# Calculated density and volume per atom for crystals with the bcc structure

This table holds the density and volume per atom of 10 crystals with the bcc structure, calculated with PET-MAD-S 1.6 in UPET.

```
crystal  density (g/cm³)  volume per atom (Å³)
Pt                 20.61                15.716
Au                 18.35                17.822
Hf                 13.43                22.063
Bi                 11.20                30.990
Ni                  9.35                10.420
Sn                  7.40                26.642
In                  7.22                26.424
Sr                  2.61                55.735
Cs                  1.88               117.578
Ca                  1.56                42.793
```

On the whole, the density is lower where the volume per atom is larger. One pair that does not fit is Au (volume per atom 17.822 Å³, density 18.35 g/cm³) and Ni (volume per atom 10.420 Å³, density 9.35 g/cm³). The volume per atom of Au is larger, and still its density is higher. The heavier atoms of Au, 197 u on average against 59 u for Ni, make it the denser crystal, even with its larger volume per atom. Density is mean atomic mass over volume per atom, so nothing else is needed to explain this.